Effective electron mass, effective hole mass, density and minimum direct gap in crystals that contain oxygen

I calculated the effective electron mass, effective hole mass, density and minimum direct gap of 15 crystals that contain oxygen with WC, using GPAW 26.7.0, and the table lists the results.

<table>
<tr><th>crystal</th><th>structure</th><th>electron mass (mₑ)</th><th>hole mass (mₑ)</th><th>density (g/cm³)</th><th>minimum direct gap (eV)</th></tr>
<tr><td>LuGaO3</td><td>R-3c</td><td>0.371</td><td>0.94</td><td>8.879</td><td>3.47</td></tr>
<tr><td>LuScO3</td><td>P3m1</td><td>0.998</td><td>0.85</td><td>7.593</td><td>3.93</td></tr>
<tr><td>TaAlO4</td><td>Cmmm</td><td>0.830</td><td>1.66</td><td>7.233</td><td>1.85</td></tr>
<tr><td>GaInO3</td><td>P6_3/mmc</td><td>0.182</td><td>1.53</td><td>6.572</td><td>1.59</td></tr>
<tr><td>Ga2O3</td><td>R-3c</td><td>0.209</td><td>1.36</td><td>6.248</td><td>2.67</td></tr>
<tr><td>Cu2O</td><td>Pn-3m</td><td>0.942</td><td>0.36</td><td>6.199</td><td>0.54</td></tr>
<tr><td>Ba3SnO4</td><td>Amm2</td><td>1.116</td><td>0.64</td><td>6.195</td><td>2.25</td></tr>
<tr><td>YGaO3</td><td>R-3c</td><td>0.513</td><td>1.09</td><td>6.175</td><td>3.79</td></tr>
<tr><td>BaO2</td><td>I4/mmm</td><td>0.546</td><td>2.99</td><td>5.755</td><td>2.04</td></tr>
<tr><td>SnSiO4</td><td>P-4m2</td><td>0.232</td><td>1.43</td><td>5.553</td><td>1.82</td></tr>
<tr><td>TiSiO4</td><td>Cmmm</td><td>0.821</td><td>1.80</td><td>4.223</td><td>1.09</td></tr>
<tr><td>GeO2</td><td>P4_12_12</td><td>0.462</td><td>2.74</td><td>3.854</td><td>3.23</td></tr>
<tr><td>Al2CO</td><td>I-42d</td><td>0.370</td><td>1.29</td><td>3.017</td><td>2.21</td></tr>
<tr><td>BeO</td><td>P4_2/mnm</td><td>0.567</td><td>1.19</td><td>2.853</td><td>6.95</td></tr>
<tr><td>SiGeO4</td><td>P6_3</td><td>0.563</td><td>2.14</td><td>2.715</td><td>4.28</td></tr>
</table>

The density does not follow the minimum direct gap in any clear way here. Compare Ba3SnO4 and Al2CO: similar minimum direct gap, 2.25 eV and 2.21 eV, but distinctly different density, 6.195 g/cm³ and 3.017 g/cm³. No crystal here exceeds the minimum direct gap of BeO, which is 6.95 eV, and none falls below that of Cu2O, which is 0.54 eV.